Density, minimum direct gap and volume per atom calculated for crystals that contain nitrogen

Here the density, minimum direct gap and volume per atom of 13 crystals that contain nitrogen are shown. Each value was calculated in VASP 6.6.1, with r2SCAN+D4 as the method.

```json
[
  {"crystal": "H4C4NO (C2/c)", "density (g/cm³)": 1.5, "minimum direct gap (eV)": 2.824, "volume per atom (Å³)": 8.870},
  {"crystal": "GaB7N8 (Imm2)", "density (g/cm³)": 2.7, "minimum direct gap (eV)": 2.207, "volume per atom (Å³)": 9.773},
  {"crystal": "Al4PN3 (Cm)", "density (g/cm³)": 3.0, "minimum direct gap (eV)": 0.917, "volume per atom (Å³)": 12.454},
  {"crystal": "Si3N4 (P6_3/m)", "density (g/cm³)": 3.2, "minimum direct gap (eV)": 5.220, "volume per atom (Å³)": 10.333},
  {"crystal": "AlN (wurtzite)", "density (g/cm³)": 3.3, "minimum direct gap (eV)": 5.002, "volume per atom (Å³)": 10.307},
  {"crystal": "Si3N4 (I-43d)", "density (g/cm³)": 3.5, "minimum direct gap (eV)": 4.941, "volume per atom (Å³)": 9.488},
  {"crystal": "Al7GaN8 (Pmm2)", "density (g/cm³)": 3.7, "minimum direct gap (eV)": 3.848, "volume per atom (Å³)": 10.450},
  {"crystal": "Si3N4 (Fd-3m)", "density (g/cm³)": 4.1, "minimum direct gap (eV)": 4.078, "volume per atom (Å³)": 8.197},
  {"crystal": "Ga2PN (P-4m2)", "density (g/cm³)": 5.0, "minimum direct gap (eV)": 0.979, "volume per atom (Å³)": 15.213},
  {"crystal": "InB3N4 (P-43m)", "density (g/cm³)": 5.3, "minimum direct gap (eV)": 3.876, "volume per atom (Å³)": 8.020},
  {"crystal": "InAlN2 (Pmn2_1)", "density (g/cm³)": 5.6, "minimum direct gap (eV)": 1.522, "volume per atom (Å³)": 12.643},
  {"crystal": "GaIn3N4 (Pm)", "density (g/cm³)": 6.8, "minimum direct gap (eV)": 0.377, "volume per atom (Å³)": 14.394},
  {"crystal": "LuN (rock salt)", "density (g/cm³)": 12.0, "minimum direct gap (eV)": 1.186, "volume per atom (Å³)": 13.079}
]
```

It can be seen that minimum direct gap and volume per atom mostly run in opposite directions: the crystals with a larger minimum direct gap usually have a smaller volume per atom. Not all crystals follow the trend, as Si3N4 (P6_3/m) and H4C4NO show. The minimum direct gap is larger for Si3N4 (P6_3/m) (5.220 eV versus 2.824 eV), but the volume per atom of Si3N4 (P6_3/m), 10.333 Å³, is larger than that of H4C4NO, 8.870 Å³. Another exception is seen when AlN is compared with InB3N4. Although the minimum direct gap of AlN is larger (5.002 eV versus 3.876 eV), the volume per atom of AlN is larger, with 10.307 Å³ against 8.020 Å³.